The elastic constant C11, maximum zone-centre phonon frequency without LO shift, elastic constant C13 and elastic constant C12 of crystals that contain aluminium, calculated

Calculated values of elastic constant C11, maximum zone-centre phonon frequency without LO shift, elastic constant C13 and elastic constant C12 follow for 9 crystals that contain aluminium. Method: GFN1-xTB. Program: tblite.

```
crystal     structure  C11 (GPa)  max. phonon at Γ, no LO shift (cm⁻¹)  C13 (GPa)  C12 (GPa)
AlGa4As3P2      I-4m2      112.4                                351.91      46.26       26.8
AlGa5As4P2         R3      107.0                                361.62      27.08       40.5
Al3In2P5          R3m      113.3                                403.03      41.98       48.4
Al3GaIn2P6       P3m1      114.5                                396.49      40.01       50.1
Al3GaIn3P7        R3m      109.7                                396.67      43.32       50.7
AlGa7As6N2         R3      113.0                                438.25      34.42       51.4
Al3Ga3SbP5       P3m1      111.4                                458.41      36.15       56.8
Al4SbAsP2         R3m      108.3                                454.67      39.94       60.2
AlB5P6          P-6m2      275.6                               1125.96       6.51      172.6
```

The maximum zone-centre phonon frequency without LO shift ranges from 351.91 cm⁻¹ for AlGa4As3P2 to 1125.96 cm⁻¹ for AlB5P6. The tendency is for the elastic constant C12 to be higher in crystals whose maximum zone-centre phonon frequency without LO shift is higher. Al3In2P5 and Al3GaIn2P6 are an exception. The maximum zone-centre phonon frequency without LO shift of Al3In2P5, 403.03 cm⁻¹, exceeds that of Al3GaIn2P6, 396.49 cm⁻¹, yet the elastic constant C12 of Al3In2P5 is lower: 48.4 GPa against 50.1 GPa. Mean maximum zone-centre phonon frequency without LO shift: 400.56 cm⁻¹ for the 6 crystals that contain gallium, 661.22 cm⁻¹ for the rest.